# Calculated values of density, formation energy and lattice parameter a across crystals of space group P-62m that contain nickel

Each row of the table corresponds to one of 11 crystals of space group P-62m that contain nickel and gives its density, formation energy and lattice parameter a. The values were calculated with SevenNet-0 using SevenNet 0.13.0.

| crystal | density (g/cm³) | formation energy (eV/atom) | a (Å) |
|---|---|---|---|
| TiGaNi | 7.0 | −0.59 | 6.7575 |
| NiPdGe | 9.5 | −0.35 | 7.0387 |
| ZrNiSn | 8.2 | −0.60 | 7.0742 |
| Zr6NiTe2 | 7.4 | −0.59 | 7.8063 |
| Ni6Si2Ge | 7.7 | −0.45 | 6.4399 |
| ZrAlNi | 6.1 | −0.66 | 6.7774 |
| LaZnNi | 7.3 | −0.39 | 7.2465 |
| CoNiMo2P2 | 8.4 | −0.64 | 5.8452 |
| CrNiAs | 7.6 | −0.27 | 6.2060 |
| ZnNiAg | 8.9 | 0.02 | 6.2033 |
| ScNiGe | 6.3 | −0.81 | 6.4302 |

In this table, the lattice parameter a and the density show no clear relation to each other. The lattice parameter a is largest for Zr6NiTe2, with 7.8063 Å, and smallest for CoNiMo2P2, with 5.8452 Å. For the 3 crystals that contain zirconium, the mean lattice parameter a comes to 7.2193 Å, against 6.5209 Å for the other entries.